This table collects calculated shear modulus and mean nearest-neighbour distance for 7 crystals of the NiAs type that contain nitrogen, obtained with MACE-MPA-0 as implemented in MACE.

| crystal | shear modulus (GPa) | mean nearest-neighbour distance (Å) |
|---|---|---|
| WN | 233.2 | 2.18 |
| TiN | 181.3 | 2.11 |
| TaN | 168.2 | 2.23 |
| ZrN | 137.0 | 2.31 |
| MoN | 60.2 | 2.17 |
| PaN | 49.0 | 2.50 |
| InN | 45.9 | 2.36 |

The mean nearest-neighbour distance ranges from 2.11 Å for TiN to 2.50 Å for PaN. Where the shear modulus is higher, the mean nearest-neighbour distance is in most cases smaller. This does not hold for TaN and MoN. The shear modulus of TaN is higher (168.2 GPa against 60.2 GPa), while its mean nearest-neighbour distance is larger (2.23 Å against 2.17 Å).